# Mean nearest-neighbour distance and band gap for a set of crystals of space group Cm that contain selenium

The mean nearest-neighbour distance and band gap were calculated for 12 crystals of space group Cm that contain selenium. The method is optB88-vdW. The program is SIESTA. The mean atomic mass is not a calculated result. It follows from the formula.

```
crystal,mean atomic mass (u),mean nearest-neighbour distance (Å),band gap (eV)
Cd6Se5S,92,2.6495,0.536
Ga2TeSe,87,2.5412,0.364
Al2TeSe,65,2.5590,1.074
Na2HgSnSe3S,79,2.6554,0.179
MnCdSeS,70,2.4982,0.516
Cu2HgSnSe3S,89,2.4374,0.000
GaSbTeSe2,95,2.7845,0.000
Hg6Se5S,136,2.6791,0.000
GaBiTeSe2,113,2.6178,0.369
Zn6Se5S,68,2.4560,1.238
Ge7SnSe8,79,2.6461,0.942
Li2HgSnSe3S,75,2.4991,0.838
```

The mean atomic mass and the band gap tend to move in opposite directions. A higher mean atomic mass mostly goes with a smaller band gap. The tendency does not hold for Cd6Se5S and Na2HgSnSe3S. The mean atomic mass of Cd6Se5S is higher (92 u, against 79 u for Na2HgSnSe3S). Its band gap is larger (0.536 eV, against 0.179 eV).